Crystals of space group I-4 compared by lattice parameter a, formation energy, density and band gap

The table below lists the lattice parameter a, formation energy, density and band gap of 6 crystals of space group I-4, all calculated with MS-PBEl in VASP.

```
crystal     a (Å)  formation energy (eV/atom)  density (g/cm³)  band gap (eV)
AgSiBO4     4.797                       -1.97             4.34          2.840
AgGeBO4     4.910                       -1.49             4.96          1.977
HfGe5N8     6.961                       -0.14             6.44          1.620
AgSnBO4     5.154                       -1.36             5.19          0.807
Ga2CuAgSe4  5.811                       -0.40             5.49          0.275
AgPbBO4     5.301                       -1.07             6.40          0.000
```

If we rank the table by formation energy, we recover precisely the ranking by lattice parameter a. Consider AgSiBO4 4.797 Å, AgGeBO4 4.910 Å, AgSnBO4 5.154 Å, AgPbBO4 5.301 Å. Here a single element moves down its group, and with each step the lattice parameter a becomes larger.